### A table of defect formation energy and gap between filled and empty levels for point defects in crystals that contain sulfur

For 8 point defects in crystals that contain sulfur, the defect formation energy and gap between filled and empty levels were calculated with rev-vdW-DF2 using VASP, and the results are given below.

| crystal | crystal structure | defect | defect formation energy (eV) | gap between filled and empty levels (eV) |
|---|---|---|---|---|
| WMoS4 | P-6m2 | S interstitial, cell of 25 atoms | 2.663 | 0.492 |
| WMoTe3S | P-3m1 | W vacancy, cell of 35 atoms | 2.562 | 0.000 |
| WMo3S8 | Pmm2 | Mo interstitial, cell of 25 atoms | 2.429 | 0.000 |
| ZnIn2S4 | R3m | S vacancy (next to 3 In and 1 Zn), cell of 27 atoms | 1.824 | 0.681 |
| NbReW2S8 | Pmm2 | O interstitial, cell of 25 atoms | 0.822 | 0.601 |
| Sb4Te2Se3S | Cm | Te-on-Se antisite (site 1 of 3), cell of 30 atoms | 0.301 | 0.270 |
| Ge2SeS | Pmn2_1 | Se-on-S antisite, cell of 32 atoms | 0.295 | 0.814 |
| Ge2BiSbS5 | R3m | Li interstitial, cell of 37 atoms | -1.876 | 0.000 |

For these crystals, knowing the defect formation energy says little about the gap between filled and empty levels. The 3 crystals that contain molybdenum have a mean gap between filled and empty levels of 0.164 eV, while the others have one of 0.473 eV.

Only neutral defects are considered, and each energy assumes that atoms are exchanged with the pure elements.